This table holds calculated values, not measured ones: the lattice parameter b and maximum atomic spin moment of 9 crystals of space group Pmmm that contain oxygen, obtained with PBE+U in VASP.

| crystal | b (Å) | max. spin moment of an atom (μB) |
|---|---|---|
| Ba3CaV4O12 | 5.645 | 1.20 |
| KBa3V4O12 | 5.638 | 1.24 |
| Ba2LaMn3O7 | 4.138 | 4.38 |
| Ba2YMn3O7 | 4.083 | 4.35 |
| Ba2SrMn3O7 | 4.034 | 4.17 |
| Ba2ScMn3O7 | 4.027 | 4.30 |
| Ca2YMn3O7 | 4.016 | 4.21 |
| Sr2LuMn3O7 | 4.003 | 4.25 |
| Ba2YNi3O7 | 3.986 | 1.69 |

The lattice parameter b ranges from 3.986 Å for Ba2YNi3O7 to 5.645 Å for Ba3CaV4O12. As far as this table goes, the maximum atomic spin moment does not follow the lattice parameter b in any recognisable way.

If I take the 6 crystals that contain manganese, their lattice parameters b average 4.050 Å. For the rest of the table the average is 5.090 Å. Compare Ba2ScMn3O7 with Ba2YNi3O7. With 4.027 Å and 3.986 Å, the two are almost alike in lattice parameter b, yet the maximum atomic spin moment is 4.30 μB for Ba2ScMn3O7 and 1.69 μB for Ba2YNi3O7. The series Ba2ScMn3O7 4.027 Å, Ba2YMn3O7 4.083 Å, Ba2LaMn3O7 4.138 Å differs in a single element, taken from successive rows of one group, and the lattice parameter b grows from each member to the next.